Films with (100) faces and their computed density of states near the Fermi level and work function

Here we have 12 films with (100) faces. Their density of states near the Fermi level and work function were computed with RPBE, using SIESTA. The geometries come from an earlier relaxation with PBEsol.

```
crystal        crystal structure                    film  DOS within 0.2 eV of the Fermi level (states/eV per atom)  work function (eV)
NbMo2(100)                  Fmmm                   6.3 Å                                                       1.32               3.015
TaNbC2(100)                 C2/m                  17.8 Å                                                       0.29               3.311
Ta2Se(100)                P4/nmm                   8.4 Å                                                       0.94               3.590
TaAl3(100)                I4/mmm                  15.3 Å                                                       0.32               3.994
Al2CuAu(100)              P2_1/m                   6.2 Å                                                       0.34               4.077
In2SbP(100)                    –  12 Å, P at the surface                                                       0.53               4.175
CoW2B2(100)                 Immm                   7.9 Å                                                       0.63               4.319
CoAuSiGe(100)             Pmn2_1                   3.6 Å                                                       0.72               4.344
W2MoSi6(100)                C2/m                   3.9 Å                                                       0.85               4.549
NiSi(100)                   Pnma                  10.2 Å                                                       0.43               4.606
PdIrGe(100)               P4/nmm                   3.8 Å                                                       0.84               4.688
W3Si4Ge2(100)               C2/m                   6.0 Å                                                       0.39               4.730
```

Of all entries, NbMo2(100) has the highest density of states near the Fermi level, at 1.32 states/eV per atom, and TaNbC2(100) the lowest, at 0.29 states/eV per atom. In this table, the work function and the density of states near the Fermi level show no clear relation to each other. Although PdIrGe(100) and W3Si4Ge2(100) share nearly the same work function, 4.688 eV and 4.730 eV, their densities of states near the Fermi level of 0.84 states/eV per atom and 0.39 states/eV per atom are clearly different.